# Work function and density of states near the Fermi level of films with (100) faces

For 8 films with (100) faces, the work function and density of states near the Fermi level were calculated at the PBEsol level in SIESTA 5.4.2. The results are tabulated below. Structural relaxation had been done separately, with r2SCAN.

<table>
<tr><th>crystal</th><th>crystal structure</th><th>film</th><th>work function (eV)</th><th>DOS within 0.2 eV of the Fermi level (states/eV per atom)</th></tr>
<tr><td>RuWN(100)</td><td>P4/nmm</td><td>5.6 Å</td><td>4.9</td><td>0.94</td></tr>
<tr><td>NbWSi2Ge2(100)</td><td>C2/m</td><td>4.1 Å</td><td>4.4</td><td>0.82</td></tr>
<tr><td>Nb2CN(100)</td><td>Imm2</td><td>6.0 Å</td><td>3.7</td><td>0.61</td></tr>
<tr><td>Al2CoNi(100)</td><td>P2_1</td><td>9.1 Å</td><td>4.4</td><td>0.60</td></tr>
<tr><td>ZrAl3(100)</td><td>I4/mmm</td><td>8.0 Å</td><td>4.0</td><td>0.55</td></tr>
<tr><td>BaPtSi3(100)</td><td>I4mm</td><td>6.6 Å</td><td>3.4</td><td>0.53</td></tr>
<tr><td>TiNbSi2Ge2(100)</td><td>C2</td><td>4.3 Å</td><td>4.2</td><td>0.51</td></tr>
<tr><td>Ca2CuCl2O2(100)</td><td>I4/mmm</td><td>5.7 Å</td><td>4.7</td><td>0.36</td></tr>
</table>

The work function ranged from 3.4 eV for BaPtSi3(100) to 4.9 eV for RuWN(100). The work function and the density of states near the Fermi level appeared unrelated for this set.